Table of band gap, density of states near the Fermi level and shear modulus for crystals that contain lithium

Below are band gap, density of states near the Fermi level and shear modulus of 6 crystals that contain lithium. All values were calculated with r2SCAN in the unnamed code.

```
crystal,structure,band gap (eV),DOS within 0.2 eV of the Fermi level (states/eV per atom),shear modulus (GPa)
LiMgBi,P4/nmm,0.000,0.16,23.59
LiMg,CsCl type,0.000,0.39,18.16
LiAlSi,P4/nmm,0.000,0.09,25.33
LiAuGe,P6_3/mmc,0.000,0.28,20.74
LiPt8,I4/mmm,0.000,0.90,93.31
LiAl2Rh,Heusler,0.000,0.35,65.88
```

Here density of states near the Fermi level says little about shear modulus. Shear modulus is highest for LiPt8 (93.31 GPa) and lowest for LiMg (18.16 GPa).